The table lists 8 point defects in crystals that contain oxygen with their defect formation energy, maximum gap near the Fermi level and maximum atomic spin moment. All values were calculated with PBEsol in the unnamed plane-wave code.

| crystal | crystal structure | defect | defect formation energy (eV) | max. gap near the Fermi level (eV) | max. spin moment of an atom (μB) |
|---|---|---|---|---|---|
| YNbGe2O8 | I-4 | Ge vacancy (site 1 of 2), cell of 23 atoms | 10.0 | 2.469 | 0.606 |
| Cr2O3 | R-3c | Cr vacancy, cell of 39 atoms | -1.5 | 0.746 | 2.171 |
| Gd2O3 | P-3m1 | O vacancy (6-fold site), cell of 29 atoms | 6.1 | 2.037 | 6.750 |
| TaAlO4 | Pbcn | Ta vacancy, cell of 47 atoms | 18.3 | 2.268 | 0.686 |
| AlGa2InO6 | Cm | Ga vacancy (site 2 of 2), cell of 29 atoms | 9.1 | 1.997 | 0.546 |
| LiLa2FeO6 | R-3 | Fe-on-La antisite, cell of 40 atoms | 8.1 | 0.415 | 3.828 |
| LiCoO2 | R-3m | Co vacancy, cell of 27 atoms | 2.2 | 0.548 | 0.341 |
| ScAl3O6 | Cm | Al vacancy (site 2 of 3), cell of 29 atoms | 11.5 | 4.032 | 0.505 |

At the top of the range lies the Al vacancy in ScAl3O6, with a maximum gap near the Fermi level of 4.032 eV. At the bottom lies the Fe-on-La antisite in LiLa2FeO6, with 0.415 eV. Crystals with a higher defect formation energy tend to have a larger maximum gap near the Fermi level as well. The rule is not strict. The Fe-on-La antisite in LiLa2FeO6 is an exception. Its defect formation energy is higher than that of the Cr vacancy in Cr2O3 (8.1 eV against -1.5 eV). Yet its maximum gap near the Fermi level, 0.415 eV, is smaller than that of the Cr vacancy in Cr2O3, 0.746 eV. On average, the maximum gap near the Fermi level is 2.766 eV for the 3 crystals that contain aluminium, and 1.243 eV for the rest. The defects are neutral. Their energies refer to atoms exchanged with the pure elements.